## Crystals that contain phosphorus: density and volume per atom

For 16 crystals that contain phosphorus the table gives density and volume per atom. The numbers were calculated with PBE+D3(BJ), run in the unnamed code. No calculation is needed for the mean atomic mass, since the formula fixes it.

```
crystal,density (g/cm³),mean atomic mass (u),volume per atom (Å³)
BiPTe2 (P3m1),7.4,124,27.9
Lu2PBrCl2 (P2/m),4.9,89,30.2
ScTaP2Cl2 (P2/m),4.9,60,20.2
MgTiP2Te6 (C2),5.4,90,27.9
AgBiP2Se6 (R-3),5.7,85,24.7
GeP (C2/m),4.4,52,19.7
Zn2PCl (P3m1),3.7,49,22.1
Ga2PN (P-6m2),3.9,46,19.6
Zr2Cd2P3Cl3 (C2/m),4.5,61,22.4
AsPH8F2 (Cm),0.9,13,24.1
AlB2P3 (P-6m2),2.5,24,15.4
LiPO2 (P3m1),2.4,17,11.9
As3PH16F4 (Cm),1.0,14,24.8
Ga3Sb2P (Imm2),5.2,81,25.6
InB3P2N2 (Imm2),3.4,30,14.3
Al3B5P8 (P3m1),2.6,24,15.4
```

- Looking at density, the range runs from 0.9 g/cm³ for AsPH8F2 up to 7.4 g/cm³ for BiPTe2.
- As the density goes up, the mean atomic mass mostly goes up with it.
- The trend fails for Ga3Sb2P and Lu2PBrCl2. Ga3Sb2P leads in density, 5.2 g/cm³ to 4.9 g/cm³, and yet its mean atomic mass of 81 u is lower than the 89 u of Lu2PBrCl2.
- Take the ratio that defines density, mean atomic mass over volume per atom. Lu2PBrCl2 has the heavier atoms, but its volume per atom is 30.2 Å³, against 25.6 Å³ for Ga3Sb2P. That is why Lu2PBrCl2 comes out as the less dense crystal.

Calculations of this kind cannot show whether each of these crystals can be made, and some of them exist only on paper.